### Results for crystals that contain fluorine: mean nearest-neighbour distance and band gap

For 10 crystals that contain fluorine, the mean nearest-neighbour distance and band gap were computed at the rev-vdW-DF2 level with VASP. The table gives the results.

```
crystal,mean nearest-neighbour distance (Å),band gap (eV)
SiSnSe2F2 (Pmn2_1),2.0970,1.167
MoBiF (P-6m2),2.5901,0.000
CdF2 (Pnnm),2.2317,2.785
TiAs2O6F2 (P-3m1),1.7146,2.318
CuSn2SbF8 (P4mm),2.1960,1.661
VMoP2F2 (P-6m2),2.3534,0.000
TlF (P4/nmm),2.4717,2.884
WAsF (P-6m2),2.4893,0.000
Sb2I2F11 (C2),2.0126,0.000
BaF2 (Pnma),2.6508,6.939
```

TlF and WAsF nearly match in mean nearest-neighbour distance (2.4717 Å and 2.4893 Å). In band gap they are clearly apart, with 2.884 eV for TlF and 0.000 eV for WAsF. The mean nearest-neighbour distance and the band gap show no clear relation in this table.